## Computed minimum direct gaps of selected crystals that contain selenium

The minimum direct gaps of 6 crystals that contain selenium were computed with SIESTA, using PBEsol+D3(BJ), and are shown in the following table. We took the crystal structures from an earlier relaxation with PBE. The mean atomic mass in the table is not a result of the calculations. It follows directly from the formula.

| crystal | structure | minimum direct gap (eV) | mean atomic mass (u) |
|---|---|---|---|
| Cd5Te2Se3 | Imm2 | 0.3 | 105.42 |
| KInSe2 | I-42d | 1.4 | 77.97 |
| Mg7Te6Se | R-3m | 1.1 | 72.48 |
| AlAgSeS | Cc | 1.5 | 61.47 |
| Zn5CdSeS5 | P3m1 | 1.3 | 56.55 |
| MgZn3Se2S2 | P3m1 | 1.5 | 55.31 |

The 3 crystals that contain sulfur have a mean minimum direct gap of 1.4 eV. For the others, the mean is 0.9 eV. Crystals with a higher mean atomic mass mostly have a smaller minimum direct gap. The tendency does not hold for KInSe2 and Mg7Te6Se. With 77.97 u against 72.48 u, KInSe2 has the higher mean atomic mass, but with 1.4 eV against 1.1 eV, its minimum direct gap is larger.